## Films with (001) faces that contain oxygen and their calculated electron affinity and minimum direct gap

I used Quantum ESPRESSO with PBE to calculate the electron affinity and minimum direct gap of 13 films with (001) faces that contain oxygen, and the table lists the results. I took the structures from an earlier relaxation with PBEsol.

| crystal | crystal structure | film | electron affinity (eV) | minimum direct gap (eV) |
|---|---|---|---|---|
| MgO(001) | rock salt | 4.2 Å | 1.9 | 3.400 |
| ZrHfO4(001) | – | 7 Å, O at the surface | 2.1 | 3.774 |
| Ta2ZnO6(001) | C2 | 11.7 Å | 2.1 | 3.928 |
| LiAlO2(001) | P4_12_12 | 7.8 Å | 2.5 | 3.811 |
| ZrO2(001) | rutile | 6.5 Å | 2.5 | 4.071 |
| HfGeO4(001) | P2/c | 9.9 Å | 3.1 | 2.638 |
| ZrSiO4(001) | – | 8 Å, O at the surface | 3.2 | 4.247 |
| MgZnO2(001) | – | 8 Å, Zn at the surface | 3.5 | 2.643 |
| TiGeO4(001) | P-42_1m | 17.6 Å | 4.2 | 1.567 |
| ZnO(001) | rock salt | 17.1 Å | 4.2 | 2.283 |
| Zr3Si3Se4O8(001) | – | 8 Å, Se at the surface | 4.4 | 0.812 |
| SiGeO4(001) | P-42_1m | 11.2 Å | 5.4 | 1.010 |
| SnO2(001) | – | 8 Å, O at the surface | 6.5 | 0.762 |

Where one crystal has a larger electron affinity than another, its minimum direct gap is in most cases smaller. ZrSiO4(001) does not fit this tendency: its electron affinity is larger than that of MgO(001) (3.2 eV against 1.9 eV), yet its minimum direct gap is larger (4.247 eV against 3.400 eV).